### Calculated density and mean nearest-neighbour distance: crystals that contain lanthanum

Let me start with what is in the table: 12 crystals that contain lanthanum and their density and mean nearest-neighbour distance, each value from a VASP calculation with PBE.

```
crystal             density (g/cm³)  mean nearest-neighbour distance (Å)
La2Al8Ni (P4/mmm)             4.173                                2.832
LaF3 (P6_3/m)                 4.839                                2.429
NaLaZr2O6 (Imm2)              5.312                                2.159
Sr2LaTaO6 (P4/mmm)            5.961                                2.264
La2ScAlO6 (R-3)               6.009                                2.046
NaLaSn2O6 (Amm2)              6.028                                2.197
LaTiO3 (I4/mcm)               6.292                                2.113
BaLiLaTeO6 (F-43m)            6.414                                2.139
La2Cu2Ag (P4/mbm)             7.171                                2.835
La2FeMoSn2 (P-4m2)            7.208                                2.903
LaGaPd2Sb (P4/nmm)            8.396                                2.759
LaLuIr6B4 (P6/mmm)           15.174                                2.381
```

Sorting these crystals by density tells us nothing clear about their mean nearest-neighbour distance. If we look down the mean nearest-neighbour distance column, La2FeMoSn2 has the largest mean nearest-neighbour distance, 2.903 Å, while La2ScAlO6 has the smallest mean nearest-neighbour distance, 2.046 Å.